Band gaps of crystals of space group R-3m

Using LDA in PySCF, band gaps were calculated for 15 crystals of space group R-3m, and the table gives the results. The crystal structures were relaxed beforehand with another method, r2SCAN. The mean atomic mass needs no calculation of the crystal, since the formula fixes it.

```
crystal	band gap (eV)	mean atomic mass (u)
BaGe3	0.000	89
Zr2AlB6	0.000	30
Sb	0.000	122
InBiTe2	0.000	145
Bi	0.000	209
Au	0.000	197
BaPb3	0.000	190
Ge5Te3Se2	0.218	90
Sn2SeS3	0.648	69
KBiS2	1.224	78
KInS2	1.664	55
ScAgO2	2.044	46
B6Sb	2.176	27
B6P	2.440	14
B6As	2.683	20
```

As a rule, a higher mean atomic mass goes with a smaller band gap in this table. Against the trend, the band gap of Ge5Te3Se2 (0.218 eV) is larger than that of Zr2AlB6 (0.000 eV), even though the mean atomic mass of Ge5Te3Se2 is higher, 90 u against 30 u. In the series B6P 2.440 eV, B6As 2.683 eV, B6Sb 2.176 eV, one element is replaced by the next one down its group each time, and the band gap does not change in one direction throughout. On average, the band gap is 1.825 eV for the 4 crystals that contain boron and 0.527 eV for the others.

Keep in mind that LDA usually gives band gaps smaller than those measured.